We calculate the band gap and volume per atom of 9 crystals that contain chlorine with WC, running GPAW, and collect the results in this table. The calculations do not produce the mean atomic mass. We compute it from the formula.

| crystal | structure | band gap (eV) | volume per atom (Å³) | mean atomic mass (u) |
|---|---|---|---|---|
| AgCl | CsCl type | 0.43 | 18.54 | 72 |
| Li3ICl2 | I4/mmm | 4.43 | 20.11 | 36 |
| Cu2ICl | P-4m2 | 0.67 | 22.57 | 72 |
| CdCl2 | rutile | 2.46 | 24.85 | 61 |
| LiCdCl3 | cubic perovskite | 1.75 | 26.63 | 45 |
| CaCl2 | Pnnm | 5.37 | 27.50 | 37 |
| CaCl2 | rutile | 5.27 | 27.89 | 37 |
| Cd2AsCl | R3m | 0.00 | 28.63 | 84 |
| PbCl2 | rutile | 2.87 | 32.72 | 93 |

The band gap ranges from 0.00 eV for Cd2AsCl to 5.37 eV for CaCl2 (Pnnm). A larger band gap generally goes with a lower mean atomic mass in this table.

Compare PbCl2 with AgCl: PbCl2 has a larger band gap (2.87 eV against 0.43 eV), and still its mean atomic mass is higher (93 u against 72 u). The mean band gap is 1.40 eV among the 3 crystals that contain cadmium and 3.17 eV among the others.